The table below lists the defect formation energy and gap between filled and empty levels of 16 point defects in crystals that contain oxygen, calculated with PBE in CP2K.

| crystal | crystal structure | defect | defect formation energy (eV) | gap between filled and empty levels (eV) |
|---|---|---|---|---|
| NbVO5 | Cc | V vacancy, cell of 27 atoms | 10.390 | 1.17 |
| LuYO3 | R32 | O vacancy (site 2 of 2), cell of 29 atoms | 6.583 | 1.41 |
| AlGaIn2O6 | P-6m2 | O vacancy (next to 3 Al), cell of 29 atoms | 5.924 | 0.00 |
| Y2SiGeO7 | Cm | O vacancy (site 5 of 5), cell of 32 atoms | 5.852 | 2.71 |
| K2TaNbO6 | Fm-3m | K interstitial, cell of 31 atoms | 5.283 | 0.00 |
| MgZn2O3 | P3m1 | O vacancy (site 5 of 6), cell of 35 atoms | 5.069 | 0.89 |
| NiCO3 | R-3c | O vacancy, cell of 29 atoms | 4.388 | 1.04 |
| MnO | R-3m | O vacancy, cell of 27 atoms | 4.214 | 0.71 |
| HfSn3O8 | P2/m | O vacancy (site 4 of 4), cell of 23 atoms | 3.929 | 0.92 |
| MgZnO2 | R-3m | O interstitial, −1.6% biaxial strain in the (0001) plane, cell of 29 atoms | 2.552 | 2.58 |
| CsAgO | I4/mmm | O vacancy, cell of 35 atoms | 2.544 | 1.32 |
| SiGe2SnO8 | Pmmm | Sn-on-Ge antisite (site 2 of 2), cell of 36 atoms | 1.211 | 1.22 |
| YAuO2 | P6_3/mmc | Au vacancy, −1.5% biaxial strain in the (0001) plane, cell of 31 atoms | 0.994 | 0.00 |
| SrLi2Nb2O7 | Cmcm | H interstitial, cell of 25 atoms | 0.800 | 0.00 |
| Cu2O | Pn-3m | Cu vacancy, cell of 23 atoms | -0.128 | 0.00 |
| MgZn4O5 | Cm | Mg-on-Zn antisite (site 1 of 4), cell of 30 atoms | -2.101 | 1.18 |

The defect formation energy ranges from -2.101 eV for the Mg-on-Zn antisite in MgZn4O5 to 10.390 eV for the V vacancy in NbVO5. No clear trend connects the gap between filled and empty levels with the defect formation energy among these crystals.

Defect energies here refer to neutral defects and to atoms exchanged with the pure elements.